Computed elastic constant C13, maximum zone-centre phonon frequency without LO shift and Debye temperature for crystals of space group P4/nmm

We calculated the elastic constant C13, maximum zone-centre phonon frequency without LO shift and Debye temperature of 8 crystals of space group P4/nmm with PET-OMat-S, using UPET 0.3.1, and list them in the following table.

```
crystal,C13 (GPa),"max. phonon at Γ, no LO shift (cm⁻¹)",elastic Debye temperature (K)
NaGdInHg,31.4,171,171.9
CaMnPb,31.2,182,215.7
NiIrAs,169.4,310,273.2
SrClF,35.1,296,297.5
TaNi,138.7,233,308.7
LiBeAs,24.6,553,465.3
TaRuN,158.9,578,498.1
LiScC2,24.7,1456,743.0
```

The Debye temperature is usually higher where the maximum zone-centre phonon frequency without LO shift is higher. Compared with TaNi, NiIrAs has a higher maximum zone-centre phonon frequency without LO shift (310 cm⁻¹ versus 233 cm⁻¹) and yet a lower Debye temperature (273.2 K versus 308.7 K). LiScC2 has the highest Debye temperature (743.0 K) and NaGdInHg the lowest Debye temperature (171.9 K).